The 9 single layers in the table below are compared by their ionisation energy and electron affinity. Every entry is a calculated value, obtained with WC as implemented in GPAW 26.7.0. The crystal structures used here had previously been relaxed with PBEsol.

| crystal | ionisation energy (eV) | electron affinity (eV) |
|---|---|---|
| GeSe | 4.376 | 3.5 |
| InClO | 7.673 | 4.9 |
| PbS | 4.409 | 2.9 |
| ZrHfP2ICl | 5.571 | 4.5 |
| TeI | 5.367 | 4.6 |
| ZnBi2S4 | 6.005 | 4.9 |
| ZrHfP2Cl2 | 5.876 | 4.7 |
| HfSn2SeS5 | 6.276 | 5.8 |
| GeSnSe4 | 5.731 | 5.5 |

As a rule, though not without exceptions, the ionisation energy rises with the electron affinity. One departure from the rule concerns GeSnSe4 and InClO. Although GeSnSe4 has the larger electron affinity (5.5 eV, compared with 4.9 eV), its ionisation energy of 5.731 eV is lower than the 7.673 eV of InClO. The electron affinity ranges from 2.9 eV for PbS to 5.8 eV for HfSn2SeS5.